Using ABINIT with LDA, we computed the lattice parameter a, effective electron mass and density of 13 crystals of space group P3m1, and the table reports the results.

| crystal | a (Å) | electron mass (mₑ) | density (g/cm³) |
|---|---|---|---|
| InAlSb2 | 4.4205 | 0.1 | 5.188 |
| Be2HgS3 | 3.5712 | 0.2 | 5.164 |
| AlInP2 | 3.9642 | 0.3 | 3.807 |
| MgBeSe2 | 3.8366 | 0.2 | 3.842 |
| YScInN3 | 3.2937 | 0.5 | 6.527 |
| B3Sb2As | 3.5669 | 0.3 | 6.051 |
| Mg3ZnSe4 | 4.0919 | 0.2 | 3.871 |
| InAlN2 | 3.2735 | 0.2 | 5.625 |
| AlBN2 | 2.8240 | 0.5 | 3.422 |
| Mg3ZnO4 | 3.2071 | 0.3 | 3.667 |
| GaB2PN2 | 2.9767 | 0.4 | 4.406 |
| B3AsP2 | 3.2315 | 0.3 | 3.927 |
| MgCdSe2 | 4.2140 | 0.1 | 4.660 |

The data give no clear sign that the lattice parameter a depends on the density. The highest density in the table belongs to YScInN3 (6.527 g/cm³), and the lowest to AlBN2 (3.422 g/cm³).